The volume per atom, density and band gap of crystals that contain oxygen from calculation

The table that follows gives calculated values of volume per atom, density and band gap for 7 crystals that contain oxygen. All calculations were run in VASP 6.6.1 with PBE+D3(BJ).

| crystal | structure | volume per atom (Å³) | density (g/cm³) | band gap (eV) |
|---|---|---|---|---|
| Bi4TeSe4O | Cm | 28.224 | 7.62 | 0.24 |
| Bi2SeO5 | Aem2 | 16.098 | 7.44 | 2.81 |
| BaSnSO2 | P4/mmm | 18.139 | 5.86 | 0.00 |
| InBrO | Pmmn | 21.710 | 5.37 | 2.06 |
| GeSb2O5 | Imm2 | 15.928 | 5.16 | 0.27 |
| SeO3 | C2/m | 12.132 | 4.34 | 2.11 |
| VOF | Pmmn | 11.247 | 4.23 | 0.00 |

Where the volume per atom is larger, the density is usually higher too. Counter to this trend, the volume per atom of InBrO (21.710 Å³) is larger than that of Bi2SeO5 (16.098 Å³), and yet the density of InBrO (5.37 g/cm³) is lower than that of Bi2SeO5 (7.44 g/cm³). Expressed as a formula, density equals the mean atomic mass in u divided by the volume per atom in Å³, multiplied by 1.6605 to give g/cm³. The crystals Bi2SeO5 and GeSb2O5 have nearly the same volume per atom (16.098 Å³ and 15.928 Å³), yet they differ clearly in density, with 7.44 g/cm³ and 5.16 g/cm³.